**Data for arsenic-doped crystals: maximum gap near the Fermi level, distance to the site's neighbours and substitution energy**

I used the unnamed code with r2SCAN to calculate the maximum gap near the Fermi level, distance to the site's neighbours and substitution energy of 10 arsenic-doped crystals. The table collects the results.

```
crystal     crystal structure                             defect  max. gap near the Fermi level (eV)  mean distance to neighbours (Å)  substitution energy (eV)
Cu2GeTeS2                Imm2         As-doped, cell of 30 atoms                                 0.2                             2.36                      1.22
Ga4SnSb2Se              I-42m         As-doped, cell of 40 atoms                                 0.3                             2.49                     -0.39
ZnAg2GeTe4                I-4         As-doped, cell of 32 atoms                                 0.4                             2.48                      0.97
ZrSe2                  P2_1/c         As-doped, cell of 24 atoms                                 0.4                             2.78                      1.94
WTeSe                       –  As-doped, sheet, cell of 36 atoms                                 1.3                             2.52                      1.68
ScGa2N3                P6_3mc         As-doped, cell of 48 atoms                                 1.3                             2.38                      1.92
TaNO                   P2_1/c         As-doped, cell of 48 atoms                                 1.4                             2.43                      6.11
Zn3Ga2Se6                  R3         As-doped, cell of 33 atoms                                 1.5                             2.41                      1.92
MgSiO3                   Pnma         As-doped, cell of 40 atoms                                 2.1                             2.29                     11.31
MgTe                      R3m         As-doped, cell of 42 atoms                                 2.5                             2.67                      2.25
```

Of the crystals listed, As-doped MgSiO3 has the highest substitution energy (11.31 eV) and As-doped Ga4SnSb2Se the lowest substitution energy (-0.39 eV). I find that a higher substitution energy usually goes with a larger maximum gap near the Fermi level here. One deviation concerns As-doped ZrSe2 and As-doped WTeSe: with 1.94 eV against 1.68 eV, As-doped ZrSe2 has the higher substitution energy, yet its maximum gap near the Fermi level, 0.4 eV, is smaller than the 1.3 eV of As-doped WTeSe. With a substitution energy of 1.94 eV for As-doped ZrSe2 and 1.92 eV for As-doped Zn3Ga2Se6, the two are close in substitution energy. Their maximum gap near the Fermi level, however, is 0.4 eV and 1.5 eV. The defects are neutral, and their energies are for atoms exchanged with the pure elements.